### Results for sheets that contain antimony: mean nearest-neighbour distance and band gap

Using VASP 6.6.1 at the PBE+D4 level, we calculated the mean nearest-neighbour distance and band gap of 6 sheets that contain antimony. The table summarizes the results.

| crystal | form | mean nearest-neighbour distance (Å) | band gap (eV) |
|---|---|---|---|
| Sb2Se3 | 2 layers | 2.8312 | 0.3 |
| Sb2Te2Se | 2 layers | 2.9659 | 0.4 |
| BiSbSe3 | turned 180°, Se over Sb | 2.8589 | 0.4 |
| Sb2TeSe2 | 2 layers | 2.8738 | 0.4 |
| Sb2Te3 | 2 layers | 2.9015 | 0.5 |
| Sb2S3 | single layer | 2.7018 | 0.8 |

With 2.9659 Å, Sb2Te2Se shows the largest mean nearest-neighbour distance. Sb2S3 shows the smallest, with 2.7018 Å. The data give no clear link between the mean nearest-neighbour distance and the band gap.